**Table of Drude plasma energy, formation energy and electron mean free path at 300 K for crystals of space group Pm-3m**

For each of 8 crystals of space group Pm-3m, the table gives the Drude plasma energy, formation energy and electron mean free path at 300 K as calculated with r2SCAN in the unnamed code.

| crystal | Drude plasma energy (eV) | formation energy (eV/atom) | electron mean free path at 300 K (nm) |
|---|---|---|---|
| MgSc3O | 2.8 | -1.35 | 8.09 |
| La3InO | 3.8 | -1.60 | 7.94 |
| Lu3MgO | 3.4 | -1.23 | 6.32 |
| Y3AlO | 4.0 | -1.50 | 4.99 |
| Sc3GaO | 3.6 | -1.66 | 4.63 |
| Sc3AlO | 3.7 | -1.59 | 4.55 |
| Ti3AlB | 3.4 | -0.45 | 3.60 |
| La3SnO | 4.7 | -1.68 | 2.74 |

Crystals with a higher formation energy tend to have a lower Drude plasma energy. Compare Y3AlO with Sc3GaO: the formation energy is -1.50 eV/atom for Y3AlO and -1.66 eV/atom for Sc3GaO, so higher for Y3AlO, whereas the Drude plasma energy of Y3AlO, 4.0 eV, is higher than that of Sc3GaO, 3.6 eV. With formation energies of -1.66 eV/atom and -1.68 eV/atom, Sc3GaO and La3SnO are hardly distinguishable by formation energy, yet the Drude plasma energy is 3.6 eV for the one and 4.7 eV for the other.